Calculated band gaps (method vdW-DF-C09, code SIESTA 5.4.2) are tabulated for 6 crystals that contain tin. All calculations start from structures previously relaxed with HSE06. No calculation is involved in the mean atomic mass. It is fixed by the formula.

<table>
<tr><th>crystal</th><th>structure</th><th>band gap (eV)</th><th>mean atomic mass (u)</th></tr>
<tr><td>Zr3SnO8</td><td>Immm</td><td>2.40</td><td>43.36</td></tr>
<tr><td>ZrSnO4</td><td>I4_1md</td><td>2.14</td><td>45.66</td></tr>
<tr><td>ScTaSn2O6</td><td>Fm-3m</td><td>1.83</td><td>55.93</td></tr>
<tr><td>ZrSn3O8</td><td>Immm</td><td>1.60</td><td>47.95</td></tr>
<tr><td>SnO2</td><td>rutile</td><td>0.79</td><td>50.24</td></tr>
<tr><td>HfCd2Cu4SnS8</td><td>Amm2</td><td>0.61</td><td>64.54</td></tr>
</table>

Zr3SnO8 marks the upper end of the band gap range with 2.40 eV, and HfCd2Cu4SnS8 the lower end with 0.61 eV. Crystals with a larger band gap tend to have a lower mean atomic mass. ScTaSn2O6 has a larger band gap than ZrSn3O8, 1.83 eV against 1.60 eV, but a higher mean atomic mass, 55.93 u against 47.95 u. This runs against the trend. Crystals that contain zirconium, 3 in total, average 2.05 eV in band gap. The remaining crystals average 1.08 eV.